# Crystals that contain gallium: calculated effective hole mass, minimum optical phonon frequency and Young's modulus

For 7 crystals that contain gallium, the effective hole mass, minimum optical phonon frequency and Young's modulus were computed with PBEsol. The program used was VASP. The table summarises the results.

```
crystal    structure  hole mass (mₑ)  min. optical phonon at Γ (cm⁻¹)  Young's modulus (GPa)
AlGaIn4P6       P3m1            0.21                            33.72                     91
Ga4InP5          R3m            0.25                            45.47                    118
AlGaCdSe4        I-4            0.31                            63.06                     51
GaCuSiSe4        I-4            0.34                            71.49                     65
Y2GaN3        I4/mmm            0.36                          -250.49                    263
LiGaS2         I-42d            0.58                           111.36                     56
KGaS2          I-42d            0.73                            65.96                     29
```

The Young's modulus ranges from 29 GPa for KGaS2 to 263 GPa for Y2GaN3. When we compare minimum optical phonon frequency and Young's modulus, we find that they tend to move in opposite directions: a higher minimum optical phonon frequency mostly goes with a lower Young's modulus. The trend does not hold for GaCuSiSe4 and AlGaCdSe4. Although the minimum optical phonon frequency of GaCuSiSe4 is higher (71.49 cm⁻¹ compared with 63.06 cm⁻¹), its Young's modulus of 65 GPa is higher than the 51 GPa of AlGaCdSe4.

In the table of phonon frequencies, a negative value should be read as an imaginary frequency. Such a frequency indicates that the structure is not stable in this form. These results do not settle whether each crystal can be made in practice. Some of the crystals considered here exist only on paper.